Calculated mean nearest-neighbour distance, density and maximum zone-centre phonon frequency without LO shift of crystals of three elements

The mean nearest-neighbour distance, density and maximum zone-centre phonon frequency without LO shift of 15 crystals of three elements were computed with BEEF-vdW. VASP 6.6.1 was used for all runs, and the table shows the results.

```
crystal,mean nearest-neighbour distance (Å),density (g/cm³),"max. phonon at Γ, no LO shift (cm⁻¹)"
LiGaS2 (I-42d),2.34,2.86,404.4
GaInAs2 (P3m1),2.56,5.10,232.0
Zr2Hf2C (P4/mmm),2.47,9.46,488.6
Zr3Te5Se (R3),2.83,5.76,213.3
Y2Si2S7 (C2/m),2.23,2.79,513.0
BaSrO4 (Cmmm),1.92,4.94,862.9
TaCo2Ru (P4/mmm),2.64,12.68,235.9
CuPd2Ge (Heusler),2.67,9.88,176.6
Ca3InO (Pm-3m),2.67,3.49,254.7
CdPbP2 (I-42d),2.63,5.57,288.0
GaCuS2 (I-42d),2.33,4.19,337.4
Bi2SO2 (Pnnm),2.39,8.41,510.4
GaInP2 (P3m1),2.44,4.29,337.8
GaAuS2 (I-42d),2.39,6.15,327.8
AgGaS2 (I-42d),2.39,4.43,335.6
```

As a tendency, the mean nearest-neighbour distance is smaller in crystals whose maximum zone-centre phonon frequency without LO shift is higher. Zr2Hf2C and GaCuS2 break the tendency. With 488.6 cm⁻¹, Zr2Hf2C has a higher maximum zone-centre phonon frequency without LO shift than GaCuS2, which has 337.4 cm⁻¹. Yet the mean nearest-neighbour distance of Zr2Hf2C, 2.47 Å, is larger than that of GaCuS2, 2.33 Å. Ca3InO and GaInAs2 form one more exception. The maximum zone-centre phonon frequency without LO shift is higher for Ca3InO (254.7 cm⁻¹) than for GaInAs2 (232.0 cm⁻¹). The mean nearest-neighbour distance, however, is larger for Ca3InO. It is 2.67 Å, compared with 2.56 Å for GaInAs2. The highest maximum zone-centre phonon frequency without LO shift belongs to BaSrO4, at 862.9 cm⁻¹. The lowest belongs to CuPd2Ge, at 176.6 cm⁻¹. The mean maximum zone-centre phonon frequency without LO shift is 542.7 cm⁻¹ for the 3 crystals that contain oxygen, and 324.2 cm⁻¹ for the others.